Crystals that contain tellurium: elastic constant C13, Poisson's ratio and elastic constant C33

The table below gives the elastic constant C13, Poisson's ratio and elastic constant C33 of 9 crystals that contain tellurium, which I calculated with r2SCAN+D3(BJ) in VASP.

```
crystal            C13 (GPa)  Poisson's ratio  C33 (GPa)
SiBiTe3 (P-31m)           10            0.267         24
InGeTe3 (P-31m)           10            0.256         26
GaInTe2 (P-6m2)            7            0.245         28
Al2TeSe (P3m1)             9            0.247         29
HfTe2 (CdI2 type)          8            0.190         33
InTe (P6_3/mmc)            9            0.264         34
ReTeS (P6_3mc)            29            0.269         59
CdTe (wurtzite)           29            0.356         72
PdTe2 (CdI2 type)         41            0.303         74
```

I find the largest value of Poisson's ratio for CdTe, 0.356, and the smallest for HfTe2, 0.190. I see a general tendency for elastic constant C13 and Poisson's ratio to increase together. The tendency does not hold for InGeTe3 and InTe. Although InGeTe3 has the higher elastic constant C13, 10 GPa compared with 9 GPa, its Poisson's ratio of 0.256 is lower than the 0.264 of InTe.